Calculated with PBEsol in VASP 6.6.1, the maximum gap near the Fermi level and substitution energy of 8 point defects in crystals that contain copper are collected in the table below.

\begin{tabular}{lrrrr}
\hline
crystal & crystal structure & defect & max. gap near the Fermi level (eV) & substitution energy (eV) \\
\hline
Cu7AgO4 & P2/m & Cl-doped, cell of 24 atoms & 0.378 & 1.90 \\
CuBr & zinc blende & Ni-doped, cell of 32 atoms & 0.230 & 0.99 \\
LiAl4Cu3O8 & C2 & Zn-doped, cell of 32 atoms & 1.148 & 4.05 \\
SrCu2S2 & I4/mmm & N-doped, cell of 25 atoms & 0.602 & 3.18 \\
VCu3Se4 & P-43m & Te-doped, cell of 32 atoms & 0.757 & 0.54 \\
Zn2CuAs2O8 & P-1 & P-doped, cell of 26 atoms & 0.987 & -3.81 \\
Zn2GaCuS4 & I-42m & Al-doped, cell of 32 atoms & 1.383 & -0.90 \\
Cu2HgBr4 & I-42m & Cd-doped, cell of 35 atoms & 0.658 & -1.01 \\
\hline
\end{tabular}

For these crystals, knowing the maximum gap near the Fermi level says little about the substitution energy.

All defects are taken as neutral, with energies referred to atoms exchanged with the pure elements.